The density and volume per atom given here for 14 crystals that contain gallium are computed values. They come from PBEsol calculations carried out with ABINIT.

\begin{tabular}{lrrr}
\hline
crystal & structure & density (g/cm³) & volume per atom (Å³) \\
\hline
Ga2Te5 & I4/m & 6.113 & 30.17 \\
GaIn3SbAs2P & Pm & 5.402 & 27.54 \\
GaInSbP & Cm & 5.222 & 26.81 \\
Al2GaAs3 & Imm2 & 4.223 & 22.83 \\
Al3Ga2As5 & Imm2 & 4.331 & 22.81 \\
Ga3InAs2P2 & Pm & 4.910 & 22.65 \\
CaGaSnH & P3m1 & 4.868 & 19.57 \\
GaIn3N4 & P-4m2 & 6.783 & 14.39 \\
AlGaIn2N4 & P3m1 & 6.026 & 13.17 \\
Sc3GaIn2N6 & P2/m & 6.297 & 11.39 \\
GaAlN2 & Pmc2\_1 & 4.741 & 10.92 \\
ScAlGa2N4 & P2/m & 5.778 & 9.61 \\
Al2GaN3 & P-3m1 & 5.300 & 8.65 \\
GaHO2 & P2\_13 & 5.711 & 7.47 \\
\hline
\end{tabular}

No clear trend links the volume per atom to the density here. Density equals the mean atomic mass divided by the volume per atom. With the mass in u and the volume in Å³, the quotient is multiplied by 1.6605 to give g/cm³.

Of all crystals listed, GaIn3N4 has the highest density (6.783 g/cm³). Al2GaAs3 has the lowest density (4.223 g/cm³). The mean density is 4.716 g/cm³ for the 4 crystals that contain arsenic. It is 5.684 g/cm³ for all other crystals listed.